Values of density, lattice parameter a and minimum direct gap are given for 12 crystals of space group R3m. They were obtained from r2SCAN+SOC calculations run in the unnamed plane-wave code. The mean atomic mass is fixed by the formula and does not depend on the calculations.

<table>
<tr><th>crystal</th><th>density (g/cm³)</th><th>a (Å)</th><th>mean atomic mass (u)</th><th>minimum direct gap (eV)</th></tr>
<tr><td>Al2O3</td><td>3.8</td><td>3.0028</td><td>20</td><td>5.07</td></tr>
<tr><td>Ga2O3</td><td>6.1</td><td>3.1404</td><td>37</td><td>2.70</td></tr>
<tr><td>AgCSN</td><td>3.0</td><td>4.2470</td><td>41</td><td>2.97</td></tr>
<tr><td>Y2O3</td><td>4.9</td><td>3.6912</td><td>45</td><td>3.62</td></tr>
<tr><td>Si4Sn</td><td>3.4</td><td>4.0050</td><td>46</td><td>0.47</td></tr>
<tr><td>ZnAlPSe</td><td>3.9</td><td>3.9236</td><td>51</td><td>2.57</td></tr>
<tr><td>In2O3</td><td>6.9</td><td>3.5064</td><td>56</td><td>1.52</td></tr>
<tr><td>Mg2TeSe</td><td>3.5</td><td>4.3839</td><td>64</td><td>2.12</td></tr>
<tr><td>ZnAlSbSe</td><td>4.6</td><td>4.2235</td><td>73</td><td>0.40</td></tr>
<tr><td>Zn2TeSe</td><td>5.5</td><td>4.1714</td><td>84</td><td>0.78</td></tr>
<tr><td>ZnPbSeS</td><td>5.6</td><td>4.0476</td><td>96</td><td>1.53</td></tr>
<tr><td>Cd2TeSe</td><td>5.6</td><td>4.4874</td><td>108</td><td>0.40</td></tr>
</table>

The table shows a broad inverse relation between minimum direct gap and mean atomic mass: a larger minimum direct gap usually accompanies a lower mean atomic mass. A deviation: Mg2TeSe has minimum direct gap 2.12 eV and mean atomic mass 64 u, while Si4Sn has minimum direct gap 0.47 eV and mean atomic mass 46 u. Although the minimum direct gap of Mg2TeSe is larger, its mean atomic mass is higher. The tendency also fails for Y2O3 relative to Ga2O3. With a larger minimum direct gap (3.62 eV against 2.70 eV), Y2O3 has a mean atomic mass of 45 u, which is higher than the 37 u of Ga2O3. Within the table, the 4 crystals that contain oxygen show a mean minimum direct gap of 3.23 eV, compared with 1.41 eV for those that do not. In2O3 and ZnPbSeS have almost the same minimum direct gap (1.52 eV and 1.53 eV) but clearly different mean atomic mass (56 u and 96 u). Down the group, the minimum direct gap decreases at each step: Al2O3 5.07 eV, Ga2O3 2.70 eV, In2O3 1.52 eV.